# Computed maximum zone-centre phonon frequency without LO shift, density and bulk modulus for crystals of space group Imm2

Using SevenNet 0.13.0, I obtained the maximum zone-centre phonon frequency without LO shift, density and bulk modulus of 9 crystals of space group Imm2 at the SevenNet-0 level. These calculated values are listed in the table.

```
crystal    max. phonon at Γ, no LO shift (cm⁻¹)  density (g/cm³)  bulk modulus (GPa)
SiGe                                        387            3.794                69.7
Al3PN2                                      577            2.933               127.3
ZrTi2NbO8                                   647            4.791               189.1
VNiPt                                       217           12.923               190.2
ScTa2AlO8                                   812            6.827               197.4
TiTaMo2                                     208           10.574               207.3
ZrHfRe2W2                                   174           15.447               222.6
TaNbC2                                      531           10.529               259.7
TaVN2                                       471           10.623               329.0
```

- In this set, the bulk modulus is highest for TaVN2 and lowest for SiGe, at 329.0 GPa and 69.7 GPa respectively.
- The bulk modulus and the density broadly go together in this table. A higher bulk modulus usually comes with a higher density.
- I find a departure from this tendency in TaNbC2 and VNiPt. The bulk modulus is 259.7 GPa for TaNbC2 and 190.2 GPa for VNiPt, so it is higher for TaNbC2, yet the density of TaNbC2, 10.529 g/cm³, is lower than the 12.923 g/cm³ of VNiPt.
- With bulk moduli of 189.1 GPa and 190.2 GPa, ZrTi2NbO8 and VNiPt are almost alike in this respect. Their densities, however, are distinctly different: 4.791 g/cm³ and 12.923 g/cm³.
- Of the crystals in the table, 4 contain tantalum. Their bulk modulus averages 248.3 GPa, against 159.8 GPa for all others.